Calculations with PBEsol in VASP 6.6.1 supply the band gap, bulk modulus, transverse speed of sound and maximum zone-centre phonon frequency without LO shift of the 9 crystals that contain strontium gathered in the following table.

```
crystal,structure,band gap (eV),bulk modulus (GPa),transverse speed of sound (km/s),"max. phonon at Γ, no LO shift (cm⁻¹)"
SrWO3,cubic perovskite,0.0,211.86,3.08,676
Sr2ScNbO6,Amm2,1.6,140.19,3.67,784
Sr6ZrO8,Fm-3m,3.8,92.96,3.49,562
SrCu2O2,I4_1/amd,1.8,83.53,2.25,612
Sr2ZnN2,I4/mmm,0.8,72.31,2.80,661
Sr3PN,Pm-3m,0.4,53.66,3.24,281
SrAl2,cubic Laves,0.0,51.67,3.42,303
SrAlSn,P-6m2,0.0,43.06,2.56,321
NaSrP,half-Heusler,1.6,34.91,2.65,210
```

Broadly, the maximum zone-centre phonon frequency without LO shift and the bulk modulus move in the same direction: the higher the one, the higher the other, with some exceptions. Against this tendency, Sr2ZnN2 has a higher maximum zone-centre phonon frequency without LO shift than Sr6ZrO8 (661 cm⁻¹ against 562 cm⁻¹) but a lower bulk modulus (72.31 GPa against 92.96 GPa). SrAlSn and Sr3PN likewise run against the tendency, since SrAlSn combines a higher maximum zone-centre phonon frequency without LO shift (321 cm⁻¹ versus 281 cm⁻¹ for Sr3PN) with a bulk modulus of 43.06 GPa, which is lower than the 53.66 GPa found for Sr3PN. Among the 4 crystals that contain oxygen, the mean maximum zone-centre phonon frequency without LO shift is 658 cm⁻¹, compared with 355 cm⁻¹ for the remaining ones. Of the crystals listed, Sr2ScNbO6 has the highest maximum zone-centre phonon frequency without LO shift, 784 cm⁻¹, and NaSrP the lowest, 210 cm⁻¹.